A table of elastic constant C44, elastic constant C11, density and Poisson's ratio for crystals that contain oxygen

The table below lists the elastic constant C44, elastic constant C11, density and Poisson's ratio of 15 crystals that contain oxygen, all calculated with PBE in VASP 6.6.1.

```json
[
  {"crystal": "KNaTa2O6", "structure": "P4/mmm", "C44 (GPa)": 83, "C11 (GPa)": 426.83, "density (g/cm³)": 6.73, "Poisson's ratio": 0.251},
  {"crystal": "CaSnSO2", "structure": "P4/mmm", "C44 (GPa)": 34, "C11 (GPa)": 250.51, "density (g/cm³)": 4.34, "Poisson's ratio": 0.258},
  {"crystal": "SrZr2SnO6", "structure": "P4/mmm", "C44 (GPa)": 61, "C11 (GPa)": 299.64, "density (g/cm³)": 5.53, "Poisson's ratio": 0.283},
  {"crystal": "PbAs2O6", "structure": "P-31m", "C44 (GPa)": 40, "C11 (GPa)": 251.95, "density (g/cm³)": 6.31, "Poisson's ratio": 0.292},
  {"crystal": "YTaSi2O8", "structure": "I-4m2", "C44 (GPa)": 90, "C11 (GPa)": 372.93, "density (g/cm³)": 5.56, "Poisson's ratio": 0.295},
  {"crystal": "BaLaGaO4", "structure": "I4mm", "C44 (GPa)": 52, "C11 (GPa)": 193.13, "density (g/cm³)": 6.64, "Poisson's ratio": 0.300},
  {"crystal": "Mg2ZrHfO6", "structure": "P4/mmm", "C44 (GPa)": 47, "C11 (GPa)": 255.59, "density (g/cm³)": 5.04, "Poisson's ratio": 0.306},
  {"crystal": "LiInO2", "structure": "R-3m", "C44 (GPa)": 27, "C11 (GPa)": 224.23, "density (g/cm³)": 5.65, "Poisson's ratio": 0.313},
  {"crystal": "LiPtClO6", "structure": "P312", "C44 (GPa)": 7, "C11 (GPa)": 251.86, "density (g/cm³)": 5.59, "Poisson's ratio": 0.320},
  {"crystal": "MgZnSn2O6", "structure": "R3", "C44 (GPa)": 43, "C11 (GPa)": 268.30, "density (g/cm³)": 5.95, "Poisson's ratio": 0.320},
  {"crystal": "NiO", "structure": "R-3m", "C44 (GPa)": 93, "C11 (GPa)": 292.73, "density (g/cm³)": 6.74, "Poisson's ratio": 0.328},
  {"crystal": "ZrTeO", "structure": "P2_13", "C44 (GPa)": 47, "C11 (GPa)": 144.09, "density (g/cm³)": 6.90, "Poisson's ratio": 0.347},
  {"crystal": "La2O3", "structure": "P-3m1", "C44 (GPa)": 56, "C11 (GPa)": 197.38, "density (g/cm³)": 6.52, "Poisson's ratio": 0.355},
  {"crystal": "NaLi6BiO6", "structure": "R-3m", "C44 (GPa)": 37, "C11 (GPa)": 122.26, "density (g/cm³)": 4.06, "Poisson's ratio": 0.355},
  {"crystal": "AgHgO", "structure": "half-Heusler", "C44 (GPa)": 4, "C11 (GPa)": 117.33, "density (g/cm³)": 10.39, "Poisson's ratio": 0.445}
]
```

Broadly speaking, where the Poisson's ratio is higher, the elastic constant C11 is lower. Not every pair follows this. The elastic constant C11 of NiO (292.73 GPa) is higher than that of CaSnSO2 (250.51 GPa), even though NiO has a higher Poisson's ratio, 0.328 against 0.258.